**Band gaps of crystals that contain indium**

In the following table, 10 crystals that contain indium are compared by their band gaps. These values come from calculations with PBE in CP2K 2026.2. The column with the mean atomic mass follows from the formula alone and is not a calculated result.

```
crystal      structure  band gap (eV)  mean atomic mass (u)
Ba4In2Te2S5     P4/mbm           1.99                    92
ScAlGaInN4          Pm           1.90                    39
MgIn2SiO6        P-6m2           0.28                    38
In2CdTe2Se2       Fmm2           0.26                   108
In6AsP5             Cm           0.20                    77
In2CO           P4/mmm           0.00                    64
InCuO2        P6_3/mmc           0.00                    53
In4AgPt         P4/mmm           0.00                   127
GaInAs2         P4/mmm           0.00                    84
TaInS2O2          Cmmm           0.00                    65
```

In this table, there is no clear relation between the band gap and the mean atomic mass.